### Calculated net spin moment per atom, degree of spin polarisation near the Fermi level and lattice parameter a for crystals of space group P3m1

Each row is one of 8 crystals of space group P3m1. The columns give the net spin moment per atom, degree of spin polarisation near the Fermi level and lattice parameter a. These are calculated values, obtained with rVV10 in the unnamed code.

| crystal | net moment per atom (μB) | degree of spin polarisation (%) | a (Å) |
|---|---|---|---|
| VGe2SbTe5 | 0.228 | 92 | 4.229 |
| VGe2SbSe5 | 0.222 | 100 | 3.973 |
| VGe2PS5 | 0.202 | 77 | 3.670 |
| ReSnSeS3 | 0.145 | 74 | 3.625 |
| VWTe2S2 | 0.133 | 74 | 3.414 |
| Mn2PCl | 0.066 | 10 | 3.898 |
| Re2SeS3 | 0.051 | 27 | 3.253 |
| Mn2PBr | 0.049 | 36 | 3.929 |

Among these crystals, the degree of spin polarisation near the Fermi level of VGe2SbSe5 is highest, at 100 %. The degree of spin polarisation near the Fermi level of Mn2PCl is lowest, at 10 %. Sorting by degree of spin polarisation near the Fermi level roughly sorts by net spin moment per atom too. Crystals with a higher degree of spin polarisation near the Fermi level mostly have a larger net spin moment per atom. Mn2PBr is an exception. Its degree of spin polarisation near the Fermi level is higher than that of Mn2PCl (36 % against 10 %). Yet its net spin moment per atom is smaller: 0.049 μB against 0.066 μB. Of the crystals listed, 4 contain vanadium. On average their degree of spin polarisation near the Fermi level is 86 %. The other crystals average 37 %.